**Maximum atomic spin moment and density of states near the Fermi level for a set of crystals that contain vanadium**

Listed below are the calculated maximum atomic spin moment and density of states near the Fermi level of 10 crystals that contain vanadium. The calculations were done with r2SCAN in VASP 6.6.1. All structures were taken from an earlier relaxation with PBEsol.

```
crystal          max. spin moment of an atom (μB)  DOS within 0.2 eV of the Fermi level (states/eV per atom)
Ba2VPN4 (P4mm)                                1.0                                                        0.2
VSi3 (Pm-3n)                                  1.3                                                        0.4
VCoAs2 (Pmn2_1)                               1.3                                                        0.1
ScV3As5 (P-62m)                               1.5                                                        0.6
VTeO (Pmn2_1)                                 1.7                                                        0.3
YVO3 (P6_3/mmc)                               1.9                                                        0.3
TiVMn2B2 (Fmm2)                               1.9                                                        0.6
V3Se4 (C2/m)                                  2.0                                                        0.4
VCuTeO (P4/nmm)                               2.1                                                        0.3
VCrO4 (Cmmm)                                  2.5                                                        0.3
```

The largest maximum atomic spin moment in the table belongs to VCrO4, with 2.5 μB, and the smallest maximum atomic spin moment to Ba2VPN4, with 1.0 μB. No clear trend links the density of states near the Fermi level to the maximum atomic spin moment in this table. The mean maximum atomic spin moment is 2.0 μB for the 4 crystals that contain oxygen and 1.5 μB for all other entries.